## The densities of states near the Fermi level of crystals that contain silicon

The table covers 13 crystals that contain silicon. Its columns give the densities of states near the Fermi level, as calculated with LDA in GPAW. Before the calculations, all structures were relaxed with r2SCAN. The mean atomic mass comes from the formula alone, not from the calculations.

| crystal | structure | mean atomic mass (u) | DOS within 0.2 eV of the Fermi level (states/eV per atom) |
|---|---|---|---|
| HfPtSi2 | Pmn2_1 | 107.44 | 0.28 |
| NbWSiGe | Pmm2 | 94.37 | 0.53 |
| NiPt2IrSi4 | Pm | 94.18 | 0.25 |
| TiIrSi2 | P2_1/m | 74.06 | 0.54 |
| HfCoNiSi2 | I-4m2 | 70.46 | 0.76 |
| WSiC2 | R3m | 58.99 | 0.40 |
| WSiC2 | P3m1 | 58.99 | 0.26 |
| VWSi4 | Cmmm | 57.85 | 0.33 |
| HfTiMoSi6 | P2 | 54.54 | 0.27 |
| CoNiPtSi6 | P3m1 | 53.47 | 0.19 |
| ZrSi2 | fluorite | 49.13 | 0.95 |
| ZrTi2VSi4 | Pmmm | 43.78 | 0.61 |
| CoNiRuSi6 | P3m1 | 43.02 | 0.36 |

In this table, the mean atomic mass and the density of states near the Fermi level show no clear relation. ZrSi2 has the highest density of states near the Fermi level in the table (0.95 states/eV per atom). The lowest belongs to CoNiPtSi6 (0.19 states/eV per atom).